# Density of states near the Fermi level, maximum atomic spin moment and degree of spin polarisation near the Fermi level of crystals that contain cobalt

This exercise uses 7 crystals that contain cobalt. Their density of states near the Fermi level, maximum atomic spin moment and degree of spin polarisation near the Fermi level come from calculations with MGGAC in VASP 6.6.1. The atomic positions and cells had already been relaxed with PBEsol. Note the mean atomic mass column. It is taken from the formula, not from the calculations.

```
crystal      structure  DOS within 0.2 eV of the Fermi level (states/eV per atom)  max. spin moment of an atom (μB)  degree of spin polarisation (%)  mean atomic mass (u)
CaCoNiGe2        I-4m2                                                      0.458                              1.20                               11                 60.59
YCo2       cubic Laves                                                      0.715                              1.33                               60                 68.92
Sc2AlCo         P4/mmm                                                      0.423                              1.44                               12                 43.96
Sc2InCo         P4/mmm                                                      0.432                              1.47                                1                 65.92
Sc2GaCo         P4/mmm                                                      0.414                              1.48                               10                 54.64
Nb2Co7            C2/m                                                      0.999                              1.72                               45                 66.48
MnCo         CsCl type                                                      0.750                              3.13                               79                 56.94
```

MnCo has the highest degree of spin polarisation near the Fermi level in the table, 79 %. The lowest degree of spin polarisation near the Fermi level belongs to Sc2InCo, with 1 %. Crystals with a higher degree of spin polarisation near the Fermi level mostly have a higher density of states near the Fermi level as well.

Compare YCo2 and Nb2Co7. The degree of spin polarisation near the Fermi level is higher for YCo2, 60 % against 45 %. Still, the density of states near the Fermi level of YCo2 is lower, 0.715 states/eV per atom against 0.999 states/eV per atom. Going down the group in Sc2AlCo 12 %, Sc2GaCo 10 %, Sc2InCo 1 %, the degree of spin polarisation near the Fermi level falls step by step. Split the table in two. The 3 crystals that contain scandium have a mean degree of spin polarisation near the Fermi level of 8 %. The rest have 49 %.